Using GPAW at the PBEsol level, we obtained the minimum direct gaps of 10 crystals that contain phosphorus, as listed below. Prior to these calculations, all structures were relaxed with r2SCAN. Mean atomic masses were taken from the formulas and are not results of the calculations.

```
crystal	structure	minimum direct gap (eV)	mean atomic mass (u)
AlIn5As2P4	P3m1	0.2	73
HgP4	P2_1/c	0.6	65
PdP2	C2/c	0.7	56
ZnSnP2	I-42d	0.8	62
BaPH	R3m	1.1	56
Al2GaInP4	P3m1	1.1	45
GaAlP2	I-42d	1.5	40
GaBPN	Pmn2_1	1.6	31
AlGa3P4	P-43m	1.6	45
GaAlP2	R3m	1.8	40
```

Of all entries, GaAlP2 (R3m) has the largest minimum direct gap (1.8 eV) and AlIn5As2P4 the smallest (0.2 eV). Across the table, minimum direct gap and mean atomic mass broadly move in opposite directions. One departure from this trend involves AlGa3P4 and GaAlP2 (I-42d): although the minimum direct gap of AlGa3P4 is larger (1.6 eV versus 1.5 eV), its mean atomic mass, 45 u, is higher than that of GaAlP2 (I-42d), 40 u. For the 5 entries that contain gallium, the mean minimum direct gap is 1.5 eV, against 0.7 eV for the others.